Calculated elastic constant C12, elastic constant C11, formation energy and elastic constant C44 for crystals that contain nickel

The table below lists the elastic constant C12, elastic constant C11, formation energy and elastic constant C44 of 11 crystals that contain nickel. All values were calculated with MACE-MPA-0 in MACE.

```
crystal      structure  C12 (GPa)  C11 (GPa)  formation energy (eV/atom)  C44 (GPa)
Sc5NiSb3      P6_3/mcm         60     140.08                       −0.79       33.1
Hf2MnNi         P4/mmm         85     250.87                       −0.36       60.9
ThNi2      cubic Laves         99     127.03                       −0.35       24.9
Al3NiCu2         P-3m1        110     232.23                       −0.35       38.5
CoNiPdSi6         P3m1        131     220.38                       −0.34       44.5
FeNi4CuS8        F-43m         75     179.45                       −0.33       45.0
FeNi3       Cu3Au type        164     307.73                       −0.09      131.7
NiAs2         fluorite         96     168.11                       −0.07       14.0
Fe2CoNi2        I4/mmm        191     189.82                        0.01      121.7
MnNiAuGe         F-43m        138     106.54                        0.04       20.0
CoNiRu            P3m1        163     435.10                        0.16      113.4
```

When the crystals are compared, those with a higher elastic constant C12 usually also show a higher formation energy, though there may be exceptions. CoNiPdSi6 departs from this tendency: its elastic constant C12 is higher than that of NiAs2 (131 GPa against 96 GPa), yet its formation energy is lower (−0.34 eV/atom against −0.07 eV/atom). Looking at the formation energy, the two ends of the range are CoNiRu with 0.16 eV/atom and Sc5NiSb3 with −0.79 eV/atom. A mean formation energy of −0.06 eV/atom is found for the 3 crystals that contain cobalt, while the other crystals have a mean of −0.29 eV/atom.